# Band gap, formation energy and volume per atom of crystals of space group R-3c that contain oxygen

For 10 crystals of space group R-3c that contain oxygen, the band gap, formation energy and volume per atom were calculated with PBEsol using Quantum ESPRESSO 7.5, and the results are collected in the table below.

\begin{tabular}{lrrr}
\hline
crystal & band gap (eV) & formation energy (eV/atom) & volume per atom (Å³) \\
\hline
LaFeO3 & 0.00 & -2.50 & 11.23 \\
LaAgO3 & 0.00 & -1.76 & 13.25 \\
Ru2O3 & 0.00 & -0.80 & 10.30 \\
LaCuO3 & 0.00 & -2.10 & 11.30 \\
TaCuO3 & 0.78 & -2.07 & 10.92 \\
Bi2O3 & 1.97 & -1.20 & 15.93 \\
Sr4PtO6 & 2.24 & -2.36 & 14.54 \\
LiTaO3 & 3.29 & -2.78 & 10.52 \\
Ca4ZrO6 & 3.52 & -3.10 & 13.50 \\
LaScO3 & 4.05 & -3.61 & 13.04 \\
\hline
\end{tabular}

The formation energy and the band gap broadly move in opposite directions: entries whose formation energy is higher mostly have a band gap that is smaller. Bi2O3 and LaFeO3 illustrate an exception: the formation energy of Bi2O3 (-1.20 eV/atom) is higher than that of LaFeO3 (-2.50 eV/atom), but the band gap of Bi2O3 (1.97 eV) is larger than that of LaFeO3 (0.00 eV).